For 6 crystals of space group I-42d that contain tellurium we calculated band gap, density and lattice parameter a with LDA, using Quantum ESPRESSO 7.5, and collected the results in the table. The mean atomic mass is fixed by the chemical formula rather than computed.

| crystal | band gap (eV) | density (g/cm³) | mean atomic mass (u) | a (Å) |
|---|---|---|---|---|
| Be2TeSe | 2.0 | 4.9 | 56.15 | 5.3243 |
| Mg2TeSe | 2.3 | 3.7 | 63.80 | 6.1236 |
| LiGaTe2 | 1.6 | 4.9 | 82.97 | 6.1995 |
| LiInTe2 | 1.5 | 5.1 | 94.24 | 6.2953 |
| AlAgTe2 | 1.1 | 5.6 | 97.51 | 6.2247 |
| GaAgTe2 | 0.3 | 6.2 | 108.20 | 6.2095 |

For the lattice parameter a, the two ends of the table are Be2TeSe at 5.3243 Å and LiInTe2 at 6.2953 Å. There is a tendency for the lattice parameter a to be larger in crystals whose mean atomic mass is higher. Compare GaAgTe2 with LiInTe2. With 108.20 u, GaAgTe2 has a higher mean atomic mass than LiInTe2 (94.24 u), and still its lattice parameter a of 6.2095 Å is smaller than that of LiInTe2, which is 6.2953 Å.